Computed change in volume per atom and distance to the site's neighbours for a set of point defects in crystals that contain gallium

This table gives change in volume per atom and distance to the site's neighbours for 14 point defects in crystals that contain gallium. The values are not measured. They were calculated with SevenNet-0, using SevenNet 0.13.0.

| crystal | crystal structure | defect | change in volume (%) | mean distance to neighbours (Å) |
|---|---|---|---|---|
| GaAl3N4 | P3m1 | 6.25% C, +3% biaxial strain in the (0001) plane | 0.6 | 1.953 |
| GaCuHg2S4 | I-4 | 10% Ag | −0.7 | 2.559 |
| AlGa3P4 | P-43m | 16.7% Hg | 2.9 | 2.501 |
| AlGa3Sb4 | Amm2 | Te-doped, cell of 32 atoms | 0.7 | 2.811 |
| GaAlAs2 | P-4m2 | Sn-doped, +2% biaxial strain in the (001) plane, cell of 32 atoms | 1.1 | 2.674 |
| Ga3In3SbAs5 | P3m1 | Te-doped, cell of 48 atoms | 1.2 | 2.805 |
| Al2GaIn4P7 | R3m | 25% Zn | −3.4 | 2.423 |
| Ga3Pt2 | P-3m1 | 5.56% Cd | 1.3 | 2.784 |
| GaAl3As4 | P-3m1 | Si-doped, cell of 32 atoms | −0.4 | 2.594 |
| Ga5InN6 | P3m1 | O-doped, cell of 36 atoms | 0.7 | 2.083 |
| GaInO3 | P6_3/mmc | 16.7% F | 9.1 | 2.440 |
| AlGa2P3 | P3m1 | Zn-doped, cell of 36 atoms | 0.1 | 2.391 |
| GaP | zinc blende | 12.5% Na | −0.8 | 2.812 |
| Al4GaP5 | Imm2 | Si-doped, cell of 30 atoms | −0.8 | 2.315 |

Of all crystals in the table, GaP with 12.5% Na has the largest distance to the site's neighbours and GaAl3N4 with 6.25% C the smallest. There is no clear trend linking the distance to the site's neighbours to the change in volume per atom in this set of crystals. For Al2GaIn4P7 with 25% Zn and GaInO3 with 16.7% F, the distance to the site's neighbours is 2.423 Å and 2.440 Å, respectively, which is nearly the same. The change in volume per atom is −3.4 % and 9.1 %, which is clearly different.